### Calculated density, volume per atom and band gap of crystals that contain zirconium

The following table gives calculated values for 10 crystals that contain zirconium. The density, volume per atom and band gap were computed with PBEsol, and all runs were performed with VASP.

\begin{tabular}{lrrr}
\hline
crystal & density (g/cm³) & volume per atom (Å³) & band gap (eV) \\
\hline
ZrS2 (I-42d) & 3.0 & 29.13 & 1.9 \\
NaZr2AlO6 (Pmm2) & 4.1 & 13.31 & 2.3 \\
ZrSi2PbO8 (Pmmm) & 6.2 & 10.83 & 0.4 \\
ZrTiCo2P2 (P-4m2) & 6.3 & 14.03 & 1.2 \\
Nd2Zr2O7 (Fd-3m) & 6.5 & 13.53 & 0.3 \\
Zr2SnPbO6 (P4/mmm) & 7.1 & 14.16 & 2.0 \\
Zr2CuAuSi4 (P-4m2) & 7.3 & 15.87 & 0.0 \\
Zr2GaInN4 (Cmmm) & 7.4 & 11.81 & 0.0 \\
Zr2CuPt (P4/mmm) & 10.5 & 17.48 & 0.0 \\
ZrHf6TaN8 (Fmm2) & 13.4 & 11.26 & 0.0 \\
\hline
\end{tabular}

Crystals with a higher density tend to have a smaller band gap, although the relation is not strict. Zr2SnPbO6 and ZrSi2PbO8 form an exception: the higher density belongs to Zr2SnPbO6 (7.1 g/cm³, compared with 6.2 g/cm³), whereas its band gap (2.0 eV) is larger than that of ZrSi2PbO8 (0.4 eV).